For 11 crystals that contain indium, this entry gives formation energy, elastic constant C13 and Young's modulus as obtained from MACE-MPA-0 calculations in MACE.

```
crystal    structure  formation energy (eV/atom)  C13 (GPa)  Young's modulus (GPa)
In2AsP         I-42d                      -0.246      52.00                  66.61
AlIn6BN8       P-42m                      -0.148     110.11                 150.96
InAuSn        I4/mmm                      -0.096      45.48                  17.34
InAgAsCl         R3m                      -0.379      23.90                  30.12
AlInO3            R3                      -2.315      60.33                 191.21
ZnIn2SnO6         R3                      -1.693      85.36                 142.40
Ti4AlInC2      P-6m2                      -0.726      73.06                 207.56
ZrInNi2     P6_3/mmc                      -0.415      88.47                 153.45
Ga2InSb3          R3                      -0.143      23.93                  60.03
In4SbP3        I-42m                      -0.182      49.44                  63.43
AlIn2As2N       P3m1                      -0.085      46.51                  71.62
```

Of the crystals listed, AlIn6BN8 has the highest elastic constant C13, 110.11 GPa, and InAgAsCl the lowest, 23.90 GPa. Crystals with a higher Young's modulus tend to have a higher elastic constant C13 as well.

Ti4AlInC2 runs against this tendency: its Young's modulus of 207.56 GPa is higher than that of AlIn6BN8 (150.96 GPa), yet its elastic constant C13, 73.06 GPa, is lower than the 110.11 GPa of AlIn6BN8. In the comparison of AlInO3 with ZnIn2SnO6, too, the tendency does not hold. With 191.21 GPa, AlInO3 has the higher Young's modulus of the two (ZnIn2SnO6: 142.40 GPa), yet its elastic constant C13 of 60.33 GPa is lower than the 85.36 GPa found for ZnIn2SnO6. The 3 crystals that contain arsenic have a mean elastic constant C13 of 40.80 GPa. The others average 67.02 GPa.